Calculated band gap, electron affinity and ionisation energy for films with (010) faces

For 7 films with (010) faces, we calculated the band gap, electron affinity and ionisation energy with LDA, using CP2K. The results are collected in the table that follows. These calculations start from structures that had already been relaxed, using PBEsol rather than the method applied here.

```
crystal           crystal structure   film  band gap (eV)  electron affinity (eV)  ionisation energy (eV)
Ti2N2O(010)                  Cmc2_1  6.0 Å           2.14                     2.9                     5.0
Ge4SnTe3Se2(010)                 Cm  4.1 Å           0.62                     4.2                     4.8
Al2B3P5(010)                     Cm  3.4 Å           1.49                     4.4                     5.8
Ga2S3(010)                       Cc  9.6 Å           1.72                     4.4                     6.1
Al2In2AsN3(010)                  Cm  7.0 Å           0.88                     4.5                     5.4
CsRbSiI5Br(010)                Imm2  4.0 Å           0.88                     4.8                     5.7
GaHO2(010)                     Pnma  6.0 Å           2.88                     4.9                     7.8
```

The electron affinity ranges from 2.9 eV for Ti2N2O(010) up to 4.9 eV for GaHO2(010). As a rule of thumb, the electron affinity follows the ionisation energy here. A crystal whose ionisation energy is higher mostly has an electron affinity that is larger. One exception is Ga2S3(010). Its ionisation energy of 6.1 eV is higher than the 5.7 eV of CsRbSiI5Br(010), but its electron affinity, at 4.4 eV, is smaller than that of CsRbSiI5Br(010), at 4.8 eV.